**Calculated maximum atomic spin moment and maximum gap near the Fermi level of point defects in crystals that contain oxygen**

Calculated values of maximum atomic spin moment and maximum gap near the Fermi level are tabulated for 6 point defects in crystals that contain oxygen. The method is HSE06@PBE and the program GPAW 26.7.0. The crystal structures had previously been relaxed with PBEsol.

```
crystal    crystal structure                     defect  max. spin moment of an atom (μB)  max. gap near the Fermi level (eV)
PdSeO4                  C2/c                   16.7% Ag                               0.4                               1.696
K2CdSe2O6               R-3m                   12.5% Sr                               0.2                               2.954
Si2N2O                Cmc2_1  S-doped, cell of 30 atoms                               0.2                               3.105
AlH6ClO4                C2/c  S-doped, cell of 48 atoms                               0.5                               3.581
SiO2                  P3_121                    5.56% N                               0.3                               3.664
BeO                 P4_2/mnm                    6.25% N                               0.3                               5.570
```

The maximum gap near the Fermi level ranges from 1.696 eV for PdSeO4 with 16.7% Ag to 5.570 eV for BeO with 6.25% N. The maximum gap near the Fermi level does not follow the maximum atomic spin moment in any evident way in these data.